## Results for crystals that contain zinc: minimum direct gaps

Below are the calculated minimum direct gaps of 11 crystals that contain zinc. The calculations used LAK as implemented in VASP. The crystal structures used here had been relaxed beforehand with PBE. The mean atomic mass depends only on the formula of a crystal and is therefore not part of the calculated results.

| crystal | minimum direct gap (eV) | mean atomic mass (u) |
|---|---|---|
| Mg3ZnO4 (Cmmm) | 4.21 | 25.3 |
| Zn3Cd3Se5S (P3m1) | 1.51 | 80.0 |
| Mg3ZnO4 (Pm-3m) | 4.29 | 25.3 |
| Sr2ZnMoO6 (Fm-3m) | 2.75 | 43.3 |
| Zn3Te2S (I-4m2) | 1.72 | 80.6 |
| Zn3Cd2TeSe4 (Imm2) | 1.25 | 86.4 |
| Mg2Zn5CdS8 (R3m) | 2.64 | 46.5 |
| ZnSiO3 (C2/m) | 3.46 | 28.3 |
| MgHfZn3O6 (R3m) | 2.36 | 45.0 |
| La2Ti3ZnO10 (I-4m2) | 2.97 | 40.4 |
| TiZnBi2 (P3m1) | 0.83 | 132.8 |

There is a general tendency for a higher mean atomic mass to go with a smaller minimum direct gap. The tendency does not hold for Zn3Te2S and Zn3Cd3Se5S. Although the mean atomic mass of Zn3Te2S is higher (80.6 u compared with 80.0 u), its minimum direct gap of 1.72 eV is larger than the 1.51 eV of Zn3Cd3Se5S. The mean minimum direct gap is 3.34 eV for the 6 crystals that contain oxygen and 1.59 eV for all other entries.